**Table: density, Young's modulus, formation energy and volume per atom of crystals of space group Pmmm**

Below are the density, Young's modulus, formation energy and volume per atom of 12 crystals of space group Pmmm. None of these values is measured: each was calculated with PET-OMAD-S, using UPET 0.3.1.

```
crystal       density (g/cm³)  Young's modulus (GPa)  formation energy (eV/atom)  volume per atom (Å³)
Ta3VC4                 12.717                 422.99                     −0.6200                10.476
Ti2Nb2CN3               6.873                 380.16                     −1.4161                10.134
HfNb3Si4                7.442                 148.03                     −0.4410                15.885
ZrTaSi2                 8.290                 145.22                     −0.4294                16.442
ZrVPd2Si4               6.853                 117.28                     −0.5816                14.156
LiYZnP2                 4.571                 111.05                     −0.7770                16.216
HfTi2NbSi4              6.504                 100.06                     −0.5319                15.301
In3Ag12Au              10.922                  79.84                     −0.0467                17.445
Mg2Sn2TeSe2S            5.206                  74.11                     −0.7288                24.066
Ca6As2Br3Cl3            3.174                  62.30                     −1.9612                27.520
LiLaCdSbAs              6.473                  58.35                     −0.6492                23.343
Li3Cu3AsN               3.187                  40.84                      0.1017                19.564
```

The Young's modulus ranges from 40.84 GPa for Li3Cu3AsN to 422.99 GPa for Ta3VC4. There is a general tendency for the Young's modulus to fall as the volume per atom rises: a larger volume per atom mostly goes with a lower Young's modulus. ZrTaSi2 and HfTi2NbSi4 go against this tendency. The volume per atom is larger for ZrTaSi2 (16.442 Å³) than for HfTi2NbSi4 (15.301 Å³), whereas the Young's modulus of ZrTaSi2, 145.22 GPa, is higher than that of HfTi2NbSi4, 100.06 GPa.